The data set contains 21 point defects in crystals that contain oxygen. For each, the gap between filled and empty levels and maximum atomic spin moment were calculated with SCAN, using VASP. The crystal structures were relaxed beforehand with r2SCAN.

```json
[
  {"crystal": "Zr2HfTiO8", "crystal structure": "Cmmm", "defect": "P-doped, cell of 24 atoms", "gap between filled and empty levels (eV)": 0.862, "max. spin moment of an atom (μB)": 0.338},
  {"crystal": "Cd2GeSn2O8", "crystal structure": "C2/m", "defect": "V-doped, cell of 26 atoms", "gap between filled and empty levels (eV)": 0.763, "max. spin moment of an atom (μB)": 1.008},
  {"crystal": "ZrO2", "crystal structure": "P4_2/nmc", "defect": "P-doped, cell of 24 atoms", "gap between filled and empty levels (eV)": 0.751, "max. spin moment of an atom (μB)": 0.288},
  {"crystal": "LuYTa2O8", "crystal structure": "C2", "defect": "W-doped, cell of 24 atoms", "gap between filled and empty levels (eV)": 0.648, "max. spin moment of an atom (μB)": 0.732},
  {"crystal": "Mg2SiO4", "crystal structure": "Cmc2_1", "defect": "Sb-doped, cell of 42 atoms", "gap between filled and empty levels (eV)": 0.558, "max. spin moment of an atom (μB)": 0.245},
  {"crystal": "Sc2Si2O7", "crystal structure": "C2/m", "defect": "16.7% Pb", "gap between filled and empty levels (eV)": 0.477, "max. spin moment of an atom (μB)": 0.285},
  {"crystal": "BeO", "crystal structure": "P4_2/mnm", "defect": "Ga-doped, cell of 32 atoms", "gap between filled and empty levels (eV)": 0.415, "max. spin moment of an atom (μB)": 0.357},
  {"crystal": "Ca2PbO4", "crystal structure": "Pbam", "defect": "Pb vacancy, cell of 27 atoms", "gap between filled and empty levels (eV)": 0.311, "max. spin moment of an atom (μB)": 0.696},
  {"crystal": "Zr2SiGeO8", "crystal structure": "I-4", "defect": "Zr vacancy (site 2 of 2), cell of 23 atoms", "gap between filled and empty levels (eV)": 0.278, "max. spin moment of an atom (μB)": 0.651},
  {"crystal": "Si2GeO6", "crystal structure": "C2", "defect": "25% Ga", "gap between filled and empty levels (eV)": 0.092, "max. spin moment of an atom (μB)": 0.222},
  {"crystal": "SnSiO4", "crystal structure": "P-42_1m", "defect": "Sn vacancy, cell of 23 atoms", "gap between filled and empty levels (eV)": 0.036, "max. spin moment of an atom (μB)": 0.498},
  {"crystal": "Na2CdSiO4", "crystal structure": "C222_1", "defect": "In-doped, cell of 32 atoms", "gap between filled and empty levels (eV)": 0.026, "max. spin moment of an atom (μB)": 0.197},
  {"crystal": "ZnGeO3", "crystal structure": "R-3", "defect": "Au-doped, cell of 40 atoms", "gap between filled and empty levels (eV)": 0.000, "max. spin moment of an atom (μB)": 0.553},
  {"crystal": "Al2O3", "crystal structure": "R-3", "defect": "Al vacancy (site 1 of 3), cell of 39 atoms", "gap between filled and empty levels (eV)": 0.000, "max. spin moment of an atom (μB)": 0.323},
  {"crystal": "SrCaTi2O6", "crystal structure": "I-42m", "defect": "Ti vacancy, cell of 39 atoms", "gap between filled and empty levels (eV)": 0.000, "max. spin moment of an atom (μB)": 0.411},
  {"crystal": "TaVO5", "crystal structure": "P2_1/m", "defect": "10% N", "gap between filled and empty levels (eV)": 0.000, "max. spin moment of an atom (μB)": 0.513},
  {"crystal": "La2O3", "crystal structure": "P-3m1", "defect": "Sr-doped, cell of 30 atoms", "gap between filled and empty levels (eV)": 0.000, "max. spin moment of an atom (μB)": 0.088},
  {"crystal": "K3TaO8", "crystal structure": "I-42m", "defect": "K vacancy (4-fold site), cell of 23 atoms", "gap between filled and empty levels (eV)": 0.000, "max. spin moment of an atom (μB)": 0.110},
  {"crystal": "K3TaNb2O9", "crystal structure": "Cm", "defect": "11.1% N", "gap between filled and empty levels (eV)": 0.000, "max. spin moment of an atom (μB)": 0.618},
  {"crystal": "TiO2", "crystal structure": "P6_422", "defect": "16.7% F", "gap between filled and empty levels (eV)": 0.000, "max. spin moment of an atom (μB)": 0.450},
  {"crystal": "BiSbO4", "crystal structure": "Cmmm", "defect": "N-doped, cell of 24 atoms", "gap between filled and empty levels (eV)": 0.000, "max. spin moment of an atom (μB)": 0.295}
]
```

V-doped Cd2GeSn2O8 and P-doped ZrO2 differ little in the gap between filled and empty levels, at 0.763 eV and 0.751 eV, but their maximum atomic spin moment, 1.008 μB and 0.288 μB, is distinctly different. The values of the gap between filled and empty levels and of the maximum atomic spin moment appear unrelated across these crystals. Of the crystals listed, 3 contain zirconium. Their mean gap between filled and empty levels is 0.630 eV, against 0.185 eV for the remainder.